# Table of change in volume per atom and distance to the site's neighbours for arsenic-doped crystals

The table lists 16 arsenic-doped crystals together with their change in volume per atom and distance to the site's neighbours, calculated with PET-MAD-S 1.6 in UPET 0.3.1.

| crystal | crystal structure | defect | change in volume (%) | mean distance to neighbours (Å) |
|---|---|---|---|---|
| FeSi | CsCl type | As-doped, cell of 32 atoms | 1.20 | 2.3765 |
| GaTlTeSe | Ama2 | As-doped, cell of 32 atoms | −0.54 | 2.4442 |
| Si4Ge5Sn | Imm2 | As-doped, cell of 30 atoms | 0.16 | 2.4613 |
| Si5Sn3 | Pmm2 | As-doped, cell of 32 atoms | −1.35 | 2.4801 |
| SiGe | Cm | As-doped, cell of 36 atoms | 0.15 | 2.4828 |
| SiSn | zinc blende | As-doped, cell of 32 atoms | −1.20 | 2.4840 |
| SiGe3 | P-4m2 | As-doped, cell of 32 atoms | 0.90 | 2.5095 |
| InP | zinc blende | As-doped, cell of 32 atoms | −0.30 | 2.5129 |
| Si11Sn | Cm | As-doped, cell of 36 atoms | 0.14 | 2.5139 |
| CdS | zinc blende | As-doped, cell of 32 atoms | 0.95 | 2.5508 |
| Ta2WMoP4 | Amm2 | As-doped, cell of 24 atoms | 0.95 | 2.5521 |
| ZnCd5Hg2Se8 | Cm | As-doped, cell of 32 atoms | −0.01 | 2.5585 |
| Cu2SnBi | P-6m2 | As-doped, cell of 32 atoms | −1.01 | 2.6434 |
| CaPbS2 | R-3m | As-doped, cell of 28 atoms | 1.08 | 2.9268 |
| Sn2Pb3S5 | C2/m | As-doped, cell of 30 atoms | 0.45 | 2.9364 |
| Pb2TeSe | R-3m | As-doped, cell of 28 atoms | −0.43 | 3.0227 |

With respect to the change in volume per atom, the extremes are As-doped FeSi at 1.20 % and As-doped Si5Sn3 at −1.35 %. For the crystals in the table, the change in volume per atom does not follow the distance to the site's neighbours in any evident way. For As-doped SiGe and As-doped SiSn, nearly equal values of distance to the site's neighbours (2.4828 Å, 2.4840 Å) are accompanied by clearly different values of change in volume per atom (0.15 %, −1.20 %). Averaged over the 3 crystals that contain sulfur, the change in volume per atom is 0.83 %, compared with −0.10 % for the others.